**Properties of tellurium-doped crystals: change in volume per atom, distance to the site's neighbours and substitution energy**

For 7 tellurium-doped crystals, the change in volume per atom, distance to the site's neighbours and substitution energy were computed with PBE using VASP, and the results are given in the table.

\begin{tabular}{lrrrrr}
\hline
crystal & crystal structure & defect & change in volume (\%) & mean distance to neighbours (Å) & substitution energy (eV) \\
\hline
Cu3Se2 & P-42\_1m & Te-doped, cell of 30 atoms & 1.442 & 2.6118 & 0.3 \\
AgBiS & Pnma & Te-doped, cell of 24 atoms & 2.519 & 2.8144 & 0.1 \\
Mg2PCl & R3m & Te-doped, cell of 28 atoms & 3.216 & 2.8151 & 1.1 \\
Cd4Se3S & P-43m & Te-doped, cell of 32 atoms & 2.043 & 2.8302 & 0.4 \\
Zn2HgSeS2 & P3m1 & Te-doped, cell of 36 atoms & 0.691 & 2.8531 & 0.4 \\
Sn2SeS3 & R-3m & Te-doped, cell of 24 atoms & 2.605 & 2.9103 & 0.6 \\
Li2AgSb & Cmcm & Te-doped, cell of 32 atoms & -0.038 & 3.0489 & -0.4 \\
\hline
\end{tabular}

As a rule, though with some exceptions, the change in volume per atom is larger for crystals whose substitution energy is higher. Against this tendency, the change in volume per atom of Te-doped Zn2HgSeS2 is smaller than that of Te-doped AgBiS, 0.691 % as opposed to 2.519 %, even though Te-doped Zn2HgSeS2 has the higher substitution energy of the two (0.4 eV as opposed to 0.1 eV). Values of the substitution energy extend from 1.1 eV in the case of Te-doped Mg2PCl to −0.4 eV in the case of Te-doped Li2AgSb.

Each defect is neutral, and its energy is taken relative to the pure elements with which atoms are exchanged.